Below are the calculated band gap, mean nearest-neighbour distance and surface energy of 16 films that contain phosphorus. The calculations used LDA as implemented in CP2K 2026.2.

| crystal | crystal structure | film | band gap (eV) | mean nearest-neighbour distance (Å) | surface energy (J/m²) |
|---|---|---|---|---|---|
| In3SbAsP(100) | Imm2 | 4.3 Å | 0.967 | 2.5583 | 0.52 |
| Al5SbAs2P2(010) | Imm2 | 6.0 Å | 0.000 | 2.4042 | 0.97 |
| MoP(11-20) | WC type | 8.0 Å | 0.000 | 2.3895 | 2.98 |
| GaTlAsP(11-20) | R3m | 4.1 Å | 1.193 | 2.3854 | 0.54 |
| AlIn2P3(010) | Cc | 7.0 Å | 1.488 | 2.3843 | 0.76 |
| Al2GaAs2P(010) | Imm2 | 17.8 Å | 0.950 | 2.3742 | 0.96 |
| AlGaSbP(11-20) | R3m | 4.1 Å | 1.663 | 2.3608 | 0.57 |
| GaP(110) | zinc blende | 15.6 Å | 0.959 | 2.3250 | 1.01 |
| Al3AsP2(100) | Pmn2_1 | 3.9 Å | 2.144 | 2.2946 | 0.86 |
| CaCo2P2(100) | I4/mmm | 3.8 Å | 0.000 | 2.2503 | 1.76 |
| MnP(001) | Pnma | 5.8 Å | 0.000 | 2.2330 | 2.61 |
| Ni2AsP(11-20) | P-6m2 | 5.2 Å | 0.000 | 2.2231 | 1.51 |
| CaGeBP(100) | P4/nmm | 8.0 Å | 0.000 | 2.1683 | 0.81 |
| Al2PN(11-20) | P3m1 | 8.6 Å | 1.132 | 1.9606 | 0.50 |
| BP(110) | zinc blende | 16.0 Å | 0.292 | 1.9241 | 2.41 |
| B6P(10-11) | R-3m | 9.5 Å | 0.000 | 1.7385 | 3.68 |

Crystals with a larger band gap tend to have a lower surface energy, though not in every case. The comparison of Al3AsP2(100) with In3SbAsP(100) runs against the tendency: the band gap of Al3AsP2(100) is larger (2.144 eV against 0.967 eV), whereas its surface energy is higher (0.86 J/m² against 0.52 J/m²). Of the crystals in the table, 6 contain aluminium. Their mean band gap is 1.230 eV, against 0.341 eV for the others.